Here we collect calculated values of the ionisation energy and electron affinity for 16 films that contain oxygen. Every value comes from r2SCAN calculations run in VASP 6.6.1.

| crystal | crystal structure | film | ionisation energy (eV) | electron affinity (eV) |
|---|---|---|---|---|
| CO2(100) | P4_12_12 | 4.0 Å | 8.39 | 3.037 |
| ZrGeO4(010) | P2_1/c | 9.3 Å | 7.91 | 4.417 |
| TiSiO4(010) | Cmmm | 15.7 Å | 7.81 | 6.548 |
| LiNbO3(11-20) | R3c | 7.7 Å | 7.49 | 4.194 |
| Na2SeO4(010) | Fddd | 5.2 Å | 7.23 | 2.688 |
| NbBiO4(110) | Cmc2_1 | 7.6 Å | 7.02 | 4.142 |
| TaNbO5(010) | P2_1/m | 9.6 Å | 6.45 | 3.971 |
| Nb2O5(010) | Pmmn | 6.5 Å | 6.08 | 3.771 |
| NaNO2(110) | Imm2 | 14.8 Å | 6.00 | 3.230 |
| GaAgO2(11-20) | R-3m | 4.5 Å | 5.43 | 4.209 |
| RbSrCO3F(11-20) | P-6m2 | 5.3 Å | 5.39 | 1.164 |
| MgZn4O5(110) | I4/mmm | 6.4 Å | 5.07 | 3.426 |
| MgZnO2(11-20) | R-3m | 7.5 Å | 4.88 | 3.678 |
| AlInCu2O4(10-10) | P-3m1 | 8.0 Å | 4.85 | 4.180 |
| ZnCdO2(110) | P4/mmm | 6.8 Å | 4.70 | 4.407 |
| LaCuSO(100) | P4/nmm | 7.9 Å | 3.96 | 2.096 |

Sorting the crystals by electron affinity does not bring any clear order to the ionisation energy. Although ZrGeO4(010) and ZnCdO2(110) are almost matched in electron affinity (4.417 eV versus 4.407 eV), they are well apart in ionisation energy (7.91 eV versus 4.70 eV).

The 3 crystals that contain zinc have a mean ionisation energy of 4.88 eV, the others a mean of 6.46 eV. For the ionisation energy, the extremes are CO2(100) (8.39 eV) and LaCuSO(100) (3.96 eV), the former being the highest and the latter the lowest.